For 20 hafnium-doped crystals, the distance to the site's neighbours and substitution energy were calculated with PBE, using VASP, and are collected in the following table.

```
crystal    crystal structure                                                             defect  mean distance to neighbours (Å)  substitution energy (eV)
LaHg               CsCl type                                         Hf-doped, cell of 32 atoms                            3.126                      1.72
CaB6                   Pm-3m                                         Hf-doped, cell of 56 atoms                            3.101                      2.81
YB6                    Pm-3m                                         Hf-doped, cell of 56 atoms                            3.083                      2.63
YCu4Au                 F-43m                                         Hf-doped, cell of 24 atoms                            2.929                      0.49
TiZn               CsCl type                                         Hf-doped, cell of 32 atoms                            2.783                      0.08
TaNbAsP                   Pc                                         Hf-doped, cell of 32 atoms                            2.624                     -0.25
TiCo6W                P4/mmm                                         Hf-doped, cell of 32 atoms                            2.595                      0.23
YC2                     Immm  Hf-doped, +1% biaxial strain in the (100) plane, cell of 24 atoms                            2.530                      1.13
Ta5NbC6                 P2/m                                         Hf-doped, cell of 24 atoms                            2.273                     -0.91
La2O3                  P-3m1                                         Hf-doped, cell of 30 atoms                            2.234                      2.05
Ti8C5                   R-3m                                         Hf-doped, cell of 26 atoms                            2.222                      0.12
Ti2CN                   R-3m                                         Hf-doped, cell of 28 atoms                            2.205                      0.12
LuYO3                   P3m1                                         Hf-doped, cell of 30 atoms                            2.178                      2.20
TiO2                P4_2/mnm                                         Hf-doped, cell of 24 atoms                            2.069                     -1.29
ZrO2                P4_2/nmc                                         Hf-doped, cell of 24 atoms                            2.062                     -0.27
Sr2TiTaO6             P4/mmm                                         Hf-doped, cell of 40 atoms                            2.060                     -0.54
TaCrO4                  Cmmm  Hf-doped, −3% biaxial strain in the (001) plane, cell of 24 atoms                            2.057                     -1.40
SrTi2PbO6               I4mm                                         Hf-doped, cell of 30 atoms                            2.040                     -1.03
LiBiF6                   R-3                                         Hf-doped, cell of 32 atoms                            2.008                     -6.88
ZrTiSn2O6                R3m                                         Hf-doped, cell of 40 atoms                            2.002                     -0.33
```

Where the distance to the site's neighbours is larger, the substitution energy is mostly higher too. This does not hold for Hf-doped TiZn and Hf-doped LuYO3. The distance to the site's neighbours of Hf-doped TiZn is larger (2.783 Å against 2.178 Å), but its substitution energy is lower, at 0.08 eV against 2.20 eV. The distance to the site's neighbours ranges from 2.002 Å for Hf-doped ZrTiSn2O6 to 3.126 Å for Hf-doped LaHg. For the 8 crystals that contain oxygen, the mean distance to the site's neighbours is 2.088 Å. For the remaining ones, it is 2.623 Å.